### A table of crystals of the CsCl type with their Grüneisen parameter and shear modulus

The following table collects the Grüneisen parameter and shear modulus for 9 crystals of the CsCl type. Every entry comes from a calculation with PBEsol in Quantum ESPRESSO 7.5.

| crystal | Grüneisen parameter at 300 K | shear modulus (GPa) |
|---|---|---|
| BePd | 1.930 | 72.2 |
| ZrZn | 1.461 | 50.4 |
| SrLi | 0.955 | 7.5 |
| YIn | 1.772 | 23.3 |
| BaSr | 0.919 | 6.1 |
| YRh | 1.652 | 37.4 |
| FeSi | 2.014 | 124.5 |
| GaIr | 2.473 | 51.5 |
| ZrRu | 1.632 | 85.0 |

Comparing the columns, crystals with a larger Grüneisen parameter mostly have a higher shear modulus as well. An exception appears with YIn and ZrZn. Although YIn has the larger Grüneisen parameter (1.772 against 1.461), its shear modulus of 23.3 GPa is lower than the 50.4 GPa of ZrZn. If we sort by Grüneisen parameter, GaIr comes out on top with 2.473 and BaSr ends up last with 0.919.